Table of ionisation energy and band gap for films that contain oxygen

For 10 films that contain oxygen, the ionisation energy and band gap were calculated with HSE06 using VASP, and the results are given in the following table. The structures used here had previously been relaxed with PBEsol.

```json
[
  {"crystal": "Sc2TiSiO7(010)", "crystal structure": "Cm", "film": "13.0 Å", "ionisation energy (eV)": 7.361, "band gap (eV)": 5.58},
  {"crystal": "SiO2(001)", "crystal structure": "P4_12_12", "film": "8.8 Å", "ionisation energy (eV)": 9.305, "band gap (eV)": 5.39},
  {"crystal": "TiO2(10-11)", "crystal structure": "P6_222", "film": "7.8 Å", "ionisation energy (eV)": 8.967, "band gap (eV)": 5.08},
  {"crystal": "SiGeO4(110)", "crystal structure": "I4_1md", "film": "8.6 Å", "ionisation energy (eV)": 9.812, "band gap (eV)": 4.96},
  {"crystal": "LaTaSi2O8(100)", "crystal structure": "I-4m2", "film": "6.9 Å", "ionisation energy (eV)": 8.336, "band gap (eV)": 4.73},
  {"crystal": "TiGeO4(001)", "crystal structure": "I4_1/a", "film": "7.7 Å", "ionisation energy (eV)": 8.775, "band gap (eV)": 4.52},
  {"crystal": "SrCeO3(11-20)", "crystal structure": "P3m1", "film": "3.8 Å", "ionisation energy (eV)": 5.340, "band gap (eV)": 3.82},
  {"crystal": "TeO2(101)", "crystal structure": "P4_12_12", "film": "8.1 Å", "ionisation energy (eV)": 6.777, "band gap (eV)": 3.44},
  {"crystal": "Mg3ZnSnO5(100)", "crystal structure": "–", "film": "9 Å, Sn at the surface", "ionisation energy (eV)": 6.231, "band gap (eV)": 1.87},
  {"crystal": "Zn2SeO(110)", "crystal structure": "–", "film": "8 Å, O at the surface", "ionisation energy (eV)": 6.005, "band gap (eV)": 1.63}
]
```

On the whole, where the ionisation energy was higher, the band gap was larger too. This tendency did not hold for SiGeO4(110) and Sc2TiSiO7(010). Although SiGeO4(110) had the higher ionisation energy (9.812 eV against 7.361 eV), its band gap of 4.96 eV was smaller than the 5.58 eV of Sc2TiSiO7(010).

For the 4 crystals in the table that contain silicon, the ionisation energy averaged 8.704 eV. The remaining crystals averaged 7.016 eV. The ionisation energy ranged from 5.340 eV for SrCeO3(11-20) to 9.812 eV for SiGeO4(110).